Calculated work function and density of states near the Fermi level across films that contain carbon

Below are 11 films that contain carbon. For each one the table gives the work function and density of states near the Fermi level, as calculated with LDA in VASP. The geometries come from an earlier relaxation with PBEsol.

```json
[
  {"crystal": "HfTiC2(110)", "crystal structure": "P4/mmm", "film": "8.9 Å", "work function (eV)": 4.4, "DOS within 0.2 eV of the Fermi level (states/eV per atom)": 0.179},
  {"crystal": "LuC2(100)", "crystal structure": "I4/mmm", "film": "8.8 Å", "work function (eV)": 3.8, "DOS within 0.2 eV of the Fermi level (states/eV per atom)": 0.307},
  {"crystal": "HfTiNb2C4(010)", "crystal structure": "C2/m", "film": "7.9 Å", "work function (eV)": 4.1, "DOS within 0.2 eV of the Fermi level (states/eV per atom)": 0.328},
  {"crystal": "ZrC(110)", "crystal structure": "rock salt", "film": "9.9 Å", "work function (eV)": 3.6, "DOS within 0.2 eV of the Fermi level (states/eV per atom)": 0.347},
  {"crystal": "ZrHfC2(11-20)", "crystal structure": "P-6m2", "film": "10.0 Å", "work function (eV)": 3.8, "DOS within 0.2 eV of the Fermi level (states/eV per atom)": 0.396},
  {"crystal": "Nb2CN(11-20)", "crystal structure": "P-3m1", "film": "10.5 Å", "work function (eV)": 4.3, "DOS within 0.2 eV of the Fermi level (states/eV per atom)": 0.562},
  {"crystal": "TaC(11-20)", "crystal structure": "WC type", "film": "4.5 Å", "work function (eV)": 4.3, "DOS within 0.2 eV of the Fermi level (states/eV per atom)": 0.566},
  {"crystal": "Mo5Ge2C3(11-20)", "crystal structure": "–", "film": "7 Å, Ge at the surface", "work function (eV)": 4.9, "DOS within 0.2 eV of the Fermi level (states/eV per atom)": 0.608},
  {"crystal": "Ta2C(11-20)", "crystal structure": "–", "film": "8 Å, Ta at the surface", "work function (eV)": 3.9, "DOS within 0.2 eV of the Fermi level (states/eV per atom)": 0.643},
  {"crystal": "Ba2Ag2CS(11-20)", "crystal structure": "P-6m2", "film": "4.3 Å", "work function (eV)": 2.8, "DOS within 0.2 eV of the Fermi level (states/eV per atom)": 0.718},
  {"crystal": "Co2C(100)", "crystal structure": "Pnnm", "film": "6.5 Å", "work function (eV)": 5.0, "DOS within 0.2 eV of the Fermi level (states/eV per atom)": 1.071}
]
```

For density of states near the Fermi level, the extremes are Co2C(100) (1.071 states/eV per atom), with the highest value, and HfTiC2(110) (0.179 states/eV per atom), with the lowest value. Knowing the density of states near the Fermi level of a crystal in this set tells you little about its work function.